Calculated maximum atomic spin moment, density of states near the Fermi level and work function of films that contain boron

Calculated values of maximum atomic spin moment, density of states near the Fermi level and work function follow for 6 films that contain boron. Method: LDA. Program: VASP 6.6.1. The structures used here were relaxed in advance at the PBEsol level.

\begin{tabular}{lrrrrr}
\hline
crystal & crystal structure & film & max. spin moment of an atom (μB) & DOS within 0.2 eV of the Fermi level (states/eV per atom) & work function (eV) \\
\hline
FeB4(010) & Pnnm & 7.9 Å & 0.29 & 0.362 & 6.01 \\
Co2B(101) & I4/mcm & 4.8 Å & 1.07 & 1.274 & 5.20 \\
FeB(001) & Pnma & 7.9 Å & 1.70 & 0.762 & 5.12 \\
MnB(001) & Pnma & 6.1 Å & 2.02 & 0.897 & 5.09 \\
FeNiB(110) & Fmmm & 7.1 Å & 2.61 & 0.944 & 4.93 \\
Fe2B(101) & I4/mcm & 8.0 Å & 2.32 & 0.938 & 4.73 \\
\hline
\end{tabular}

A larger maximum atomic spin moment tends to go with a smaller work function, though not in every case. Not every pair follows the tendency. FeNiB(110) has a larger maximum atomic spin moment than Fe2B(101) (2.61 μB and 2.32 μB), but its work function is larger (4.93 eV and 4.73 eV). The maximum atomic spin moment ranges from 0.29 μB for FeB4(010) to 2.61 μB for FeNiB(110).